The table lists the density and volume per atom of 9 crystals with the rock-salt structure. All values were calculated with MACE-MPA-0 in MACE 0.3.16.

<table>
<tr><th>crystal</th><th>density (g/cm³)</th><th>volume per atom (Å³)</th></tr>
<tr><td>HfC</td><td>12.6</td><td>12.57</td></tr>
<tr><td>HfGe</td><td>10.5</td><td>19.88</td></tr>
<tr><td>SnSb</td><td>6.8</td><td>29.34</td></tr>
<tr><td>DyAs</td><td>8.0</td><td>24.75</td></tr>
<tr><td>AuBr</td><td>9.3</td><td>24.79</td></tr>
<tr><td>InSe</td><td>6.1</td><td>26.48</td></tr>
<tr><td>HfSi</td><td>9.0</td><td>19.00</td></tr>
<tr><td>SnAs</td><td>6.7</td><td>23.90</td></tr>
<tr><td>ZrSe</td><td>6.9</td><td>20.59</td></tr>
</table>

There is an inverse tendency between density and volume per atom. Crystals with a higher density mostly show a smaller volume per atom. Compare AuBr with ZrSe. The density is 9.3 g/cm³ for AuBr and 6.9 g/cm³ for ZrSe. The volume per atom, however, is 24.79 Å³ for AuBr and 20.59 Å³ for ZrSe, so that of AuBr is larger. AuBr has more volume per atom than ZrSe but is still the denser crystal. This follows entirely from its heavier atoms. The mean atomic mass of AuBr is 138 u, while that of ZrSe is 85 u. Consider HfC 12.57 Å³, HfSi 19.00 Å³, HfGe 19.88 Å³. Here one element is replaced by the next one down its group, and the volume per atom increases every time. Averaged over the 3 crystals that contain hafnium, the volume per atom is 17.15 Å³. Averaged over the rest, it is 24.98 Å³.